The following table gives calculated values for 16 crystals that contain cadmium. The shear modulus, volume per atom, Poisson's ratio and Debye temperature were computed with MACE-MPA-0, and all runs were performed with MACE 0.3.16.

```
crystal        structure  shear modulus (GPa)  volume per atom (Å³)  Poisson's ratio  elastic Debye temperature (K)
Cd3Pd         Cu3Au type                23.20                  19.3            0.364                         194.94
Cd2GeSn2O8          C2/m                36.04                  14.3            0.352                         340.13
In2CdGeO6          P-6m2                27.47                  13.8            0.348                         295.05
AlCd2Pd               Pm                20.50                  19.3            0.336                         203.24
LiCd3         Cu3Au type                15.32                  20.6            0.315                         180.69
Mn2CdFe4Sn          R-3m                39.55                  13.9            0.349                         301.46
Cd3TeSeS            Imm2                13.75                  30.8            0.348                         174.03
ZnCdSnO4            Pmma                45.71                  13.4            0.341                         376.61
MgZnCdO3            C2/m                52.52                  11.2            0.334                         435.36
SrCd2Bi2           P-3m1                 7.20                  33.1            0.390                         103.91
Cd8Te3Se2S3           Pm                13.94                  30.9            0.347                         175.21
Cd6TeSe5              Cm                13.22                  31.3            0.345                         167.77
MgGa2In2CdO8          Cm                46.36                  12.7            0.349                         401.58
ZnAl3GaCdO8          R3m                71.60                  10.5            0.314                         567.39
GaInCdTe4           P222                12.78                  35.7            0.295                         155.72
MgZnCd2Te3Se          P1                14.80                  32.5            0.330                         180.74
```

Within this set of crystals, the Debye temperature gives no reliable indication of the Poisson's ratio. The values of Poisson's ratio are bounded by those of SrCd2Bi2 and GaInCdTe4, at 0.390 and 0.295 respectively.